# Comparing minimum optical phonon frequency, Young's modulus, formation energy and bulk modulus across crystals of space group C2/m that contain sulfur

In this section we compare 11 crystals of space group C2/m that contain sulfur. With PET-MAD-S 1.6 in UPET 0.3.1, we calculate their minimum optical phonon frequency, Young's modulus, formation energy and bulk modulus, which the table lists.

```
crystal     min. optical phonon at Γ (cm⁻¹)  Young's modulus (GPa)  formation energy (eV/atom)  bulk modulus (GPa)
Ca4NbPS8                               -267                   70.5                      -1.485                56.7
Ca4NbBiS8                              -182                   54.2                      -1.508                46.0
Ge7Se5S2                               -105                   74.2                      -0.144                40.4
Hg8Te4Se3S                              -72                   43.1                      -0.068                56.6
Sn7Se5S2                                -60                   66.6                      -0.416                50.9
TiZnTl2S4                               -41                   44.5                      -0.951                35.3
LaPb2PS6                                 14                   33.4                      -0.749                52.1
Pb6Te2SeS3                               24                   61.0                      -0.618                47.7
Pb4TeSeS2                                28                   60.9                      -0.634                48.8
Pb7Se5S2                                 30                   60.9                      -0.688                49.7
ZrTi2SnS8                                58                   73.3                      -1.320                47.8
```

Sorting the crystals by bulk modulus does not bring the minimum optical phonon frequency into any clear order. With a bulk modulus of 56.7 GPa for Ca4NbPS8 and 56.6 GPa for Hg8Te4Se3S, the two crystals are almost equal in this respect, yet the minimum optical phonon frequency is -267 cm⁻¹ for Ca4NbPS8 and -72 cm⁻¹ for Hg8Te4Se3S. The table reports imaginary frequencies with a minus sign. Such a frequency tells us that this form of the structure is not stable.